### Crystals of space group Pnma that contain oxygen: computed maximum atomic spin moment, lattice parameter c and band gap

We look at 14 crystals of space group Pnma that contain oxygen in this table. The maximum atomic spin moment, lattice parameter c and band gap were calculated with PBE, using the unnamed plane-wave code.

| crystal | max. spin moment of an atom (μB) | c (Å) | band gap (eV) |
|---|---|---|---|
| YTiO3 | 0.6 | 5.332 | 0.00 |
| YNiO3 | 0.8 | 5.199 | 0.00 |
| VSeO5 | 0.8 | 6.641 | 0.00 |
| SrRuO3 | 1.1 | 5.605 | 0.00 |
| YVO3 | 1.5 | 5.273 | 0.00 |
| LaCrO3 | 2.3 | 5.535 | 0.87 |
| YCrO3 | 2.4 | 5.266 | 1.18 |
| LuCrO3 | 2.4 | 5.200 | 1.30 |
| LiFeAsO4 | 3.3 | 4.926 | 0.16 |
| FeHO2 | 3.4 | 4.662 | 0.47 |
| NaMnAsO4 | 4.1 | 5.234 | 0.75 |
| LiMnAsO4 | 4.1 | 4.974 | 0.71 |
| GdLuO3 | 6.8 | 5.671 | 2.93 |
| GdScO3 | 6.8 | 5.510 | 3.19 |

Crystals with a larger band gap tend to have a larger maximum atomic spin moment as well. Compare LuCrO3 with LiMnAsO4. The band gap is 1.30 eV for LuCrO3 and 0.71 eV for LiMnAsO4. By the tendency, you would expect the opposite of what we find: the maximum atomic spin moment of LuCrO3 is smaller, 2.4 μB against 4.1 μB. The 4 crystals that contain yttrium have a mean maximum atomic spin moment of 1.3 μB. For the others the mean is 3.5 μB.